**Calculated minimum direct gaps of crystals that contain titanium**

Listed below are 11 crystals that contain titanium with their minimum direct gaps. These are calculated values, obtained with HSEsol in the unnamed plane-wave code. Before these calculations, the structures were relaxed with PBE. The mean atomic mass in the table is not a result of the calculations. It follows directly from the formula.

```
crystal	structure	minimum direct gap (eV)	mean atomic mass (u)
HfTiPb2O6	P4/mmm	2.85	74
TiSnPb2O6	Pmm2	3.01	68
TiSn3S8	R-3m	1.33	55
Ba3Ti2SnO9	Cmmm	3.76	51
HfTiO4	P-3m1	5.02	48
Y2HfTiO7	Cm	4.34	47
BaTiO3	Amm2	4.34	47
Zr2HfTiO8	Pmm2	3.74	45
ZrTiO4	Pmmn	3.72	34
TiZnO3	Pna2_1	4.45	32
MgTiO3	R-3	5.23	24
```

- There is a general tendency for the mean atomic mass to be lower where the minimum direct gap is larger.
- An exception can be seen in HfTiO4, whose minimum direct gap (5.02 eV) is larger than that of ZrTiO4 (3.72 eV), while its mean atomic mass (48 u) is higher than that of ZrTiO4 (34 u).
- The largest minimum direct gap belongs to MgTiO3 (5.23 eV), and the smallest minimum direct gap to TiSn3S8 (1.33 eV).
- Averaged over the 3 crystals that contain tin, the minimum direct gap is 2.70 eV. For the remaining crystals it is 4.21 eV.